### Calculated electron affinity and minimum direct gap: films that contain aluminium

This table gives calculated values of the electron affinity and minimum direct gap for 7 films that contain aluminium. All values come from LAK calculations run in VASP. The structures used here come from an earlier relaxation with HSE06, not with the method of the present calculations.

```
crystal          crystal structure    film  electron affinity (eV)  minimum direct gap (eV)
Al2BAs3(010)                  Imm2  22.8 Å                    3.84                      1.4
AlCdAsSe(11-20)                R3m   8.2 Å                    3.61                      2.3
ZnAlSbTe(11-20)                R3m   8.7 Å                    3.57                      2.1
Al4GaAsP4(010)                  Cm   3.9 Å                    3.54                      2.8
ZnAlAsSe(11-20)                R3m   8.0 Å                    3.46                      2.7
SrAlGaS4(100)               P4/nbm  11.0 Å                    3.21                      3.6
AlBN2(11-20)                   R3m   5.7 Å                    2.39                      3.3
```

The electron affinity and the minimum direct gap tend to move in opposite directions in this table, although not every pair of crystals follows the pattern. AlCdAsSe(11-20) and ZnAlSbTe(11-20) go against this tendency. The electron affinity is 3.61 eV for AlCdAsSe(11-20) and 3.57 eV for ZnAlSbTe(11-20), so it is larger for AlCdAsSe(11-20), but the minimum direct gap of AlCdAsSe(11-20) is larger: 2.3 eV compared with 2.1 eV. On average, the electron affinity is 3.61 eV for the 4 crystals that contain arsenic. For the remaining crystals it is 3.06 eV. With 3.84 eV, the electron affinity of Al2BAs3(010) is the largest in this table. The electron affinity of AlBN2(11-20), 2.39 eV, is the smallest.